The maximum shift of a host atom, outward shift of the neighbours and density of states near the Fermi level in this table belong to 8 aluminium vacancies and result from calculations with PBEsol in VASP 6.6.1.

```
crystal      crystal structure                                                                             defect  max. shift of a host atom (Å)  mean outward shift of neighbours (Å)  DOS within 0.4 eV of the Fermi level (states/eV per atom)
Al4PN3                    P3m1                                         Al vacancy (site 4 of 4), cell of 31 atoms                            0.6                                  0.19                                                      0.128
Al3Cu2Ag                  P2/m                         Al vacancy (next to 4 Ag, 6 Al and 2 Cu), cell of 35 atoms                            0.1                                 -0.03                                                      0.318
Hf5NbAl2C4                P3m1                         Al vacancy (next to 6 Al, 3 Hf and 3 Nb), cell of 35 atoms                            0.1                                 -0.01                                                      0.359
Zr2AlN                P6_3/mmc                                                       Al vacancy, cell of 31 atoms                            0.1                                 -0.02                                                      0.469
CaAl2              cubic Laves                                                       Al vacancy, cell of 23 atoms                            0.1                                  0.02                                                      0.500
TiAl4Mo                   Amm2  Al vacancy (site 2 of 4), −1% biaxial strain in the (010) plane, cell of 35 atoms                            0.2                                 -0.04                                                      0.609
Al4Ir2Ru2Mo               P3m1                         Al vacancy (next to 1 Ir, 3 Mo and 6 Ru), cell of 35 atoms                            1.1                                 -0.25                                                      0.624
AlCo                      R-3m                                                       Al vacancy, cell of 31 atoms                            0.1                                 -0.08                                                      0.928
```

The outward shift of the neighbours ranges from -0.25 Å for the Al vacancy in Al4Ir2Ru2Mo up to 0.19 Å for the Al vacancy in Al4PN3. The density of states near the Fermi level and the outward shift of the neighbours mostly move in opposite directions: where the density of states near the Fermi level is higher, the outward shift of the neighbours is usually smaller. Compare the Al vacancy in CaAl2 and the Al vacancy in Al3Cu2Ag: the density of states near the Fermi level is 0.500 states/eV per atom for the Al vacancy in CaAl2 and 0.318 states/eV per atom for the Al vacancy in Al3Cu2Ag, while the outward shift of the neighbours is 0.02 Å and -0.03 Å. So the Al vacancy in CaAl2 has the higher density of states near the Fermi level but a larger outward shift of the neighbours.